### Crystals of space group Pmmm that contain silicon compared by shear modulus, bulk modulus and lattice parameter a

Here we give calculated shear modulus, bulk modulus and lattice parameter a for 10 crystals of space group Pmmm that contain silicon. All values come from SevenNet-l3i5 runs in SevenNet.

```
crystal     shear modulus (GPa)  bulk modulus (GPa)  a (Å)
SiGeSn2O8                 111.3               210.4  3.028
ZrSiGe2O8                 107.8               212.5  2.933
TaW3Si8                    96.8               212.6  3.223
HfSi2PbO8                  79.6               178.4  2.977
ZrSi2PbO8                  74.1               175.5  2.974
SiGePb2O8                  73.7               150.7  3.131
Ni3Pd3Si2                  56.7               190.1  3.634
Pd3Pt3Si2                  49.1               201.4  3.884
Cu3Pd3Si2                  29.5               155.7  3.464
Pd2Pt2SiGe                 28.2               164.2  4.012
```

Of all entries, Pd2Pt2SiGe has the largest lattice parameter a, at 4.012 Å, and ZrSiGe2O8 the smallest, at 2.933 Å. Crystals with a larger lattice parameter a tend to have a lower shear modulus. Despite a lattice parameter a of 3.028 Å, larger than the 2.974 Å of ZrSi2PbO8, SiGeSn2O8 has a shear modulus of 111.3 GPa, which is higher than the 74.1 GPa of ZrSi2PbO8. Averaged over the 4 entries that contain palladium, the lattice parameter a is 3.748 Å. For the rest it is 3.044 Å.